## Calculated volume per atom, longitudinal speed of sound and elastic constant C33 of crystals of space group P6_3/mmc

Values of volume per atom, longitudinal speed of sound and elastic constant C33 were computed with PET-OMat-S in UPET for 8 crystals of space group P6_3/mmc. They are listed below.

| crystal | volume per atom (Å³) | longitudinal speed of sound (km/s) | C33 (GPa) |
|---|---|---|---|
| PrCdAu | 24.607 | 2.94 | 62 |
| Y | 32.328 | 3.66 | 69 |
| YIn3C3 | 16.642 | 5.43 | 159 |
| Nb2Co3Ni | 12.777 | 5.71 | 310 |
| Nb2Al3Pt | 15.858 | 5.98 | 306 |
| AlMo3C2 | 12.417 | 6.80 | 346 |
| WMoN2 | 10.171 | 7.17 | 739 |
| MoN | 10.091 | 8.32 | 738 |

A larger volume per atom usually goes together with a lower longitudinal speed of sound in this table. Y has a larger volume per atom than PrCdAu (32.328 Å³ against 24.607 Å³), but its longitudinal speed of sound is higher (3.66 km/s against 2.94 km/s).